## The transverse speed of sound and estimated Vickers hardness of crystals with the zinc-blende structure

The table below lists the transverse speed of sound and estimated Vickers hardness of 6 crystals with the zinc-blende structure. I calculated all values with WC in GPAW 26.7.0.

| crystal | transverse speed of sound (km/s) | estimated Vickers hardness (GPa) |
|---|---|---|
| InAs | 2.2 | 3.96 |
| InP | 2.6 | 4.90 |
| SiSn | 2.9 | 5.78 |
| SiGe | 3.8 | 8.51 |
| AlP | 4.4 | 6.91 |
| BP | 7.4 | 24.69 |

The highest transverse speed of sound in the table belongs to BP, at 7.4 km/s, and the lowest to InAs, at 2.2 km/s. On the whole, the estimated Vickers hardness is higher where the transverse speed of sound is higher, though not in every case. Compare AlP with SiGe. Although AlP has the higher transverse speed of sound, 4.4 km/s against 3.8 km/s, its estimated Vickers hardness of 6.91 GPa is lower than that of SiGe, 8.51 GPa. The mean transverse speed of sound is 4.8 km/s for the 3 crystals that contain phosphorus and 3.0 km/s for all other crystals here.